# Minimum optical phonon frequency and volume per atom for a set of crystals of space group P3m1

This table covers 13 crystals of space group P3m1. The columns give minimum optical phonon frequency and volume per atom, calculated with vdW-DF-C09 using SIESTA. The mean atomic mass is not a result of the calculations. It follows from the formula.

| crystal | min. optical phonon at Γ (cm⁻¹) | volume per atom (Å³) | mean atomic mass (u) |
|---|---|---|---|
| MgCdTe2 | 23 | 34.26 | 98.0 |
| PtSnSeS3 | 32 | 21.17 | 81.5 |
| Zn2TeSe | 46 | 25.28 | 84.3 |
| AlGa2SbAs2 | 48 | 25.52 | 73.0 |
| InBSbN | 62 | 17.53 | 65.3 |
| Zn2CuO3 | 65 | 11.64 | 40.4 |
| Ge3Te2Se | 68 | 25.93 | 92.0 |
| BSbP2 | 73 | 17.91 | 48.6 |
| GaInN2 | 101 | 13.76 | 53.1 |
| MgSnN2 | 119 | 14.49 | 42.8 |
| MgGeN2 | 150 | 12.32 | 31.2 |
| InBN2 | 182 | 10.59 | 38.4 |
| MgSiN2 | 202 | 11.06 | 20.1 |

On the whole, the minimum optical phonon frequency drops as the mean atomic mass rises. Ge3Te2Se and AlGa2SbAs2 go against the tendency. The mean atomic mass is higher for Ge3Te2Se, at 92.0 u against 73.0 u. Its minimum optical phonon frequency is still higher, at 68 cm⁻¹ against 48 cm⁻¹. GaInN2 and Zn2CuO3 form one more exception. GaInN2 has the higher mean atomic mass of the two, 53.1 u against 40.4 u. Its minimum optical phonon frequency is higher all the same, 101 cm⁻¹ against 65 cm⁻¹. In the series MgSiN2 202 cm⁻¹, MgGeN2 150 cm⁻¹, MgSnN2 119 cm⁻¹, one element moves down a group. The minimum optical phonon frequency falls at each step.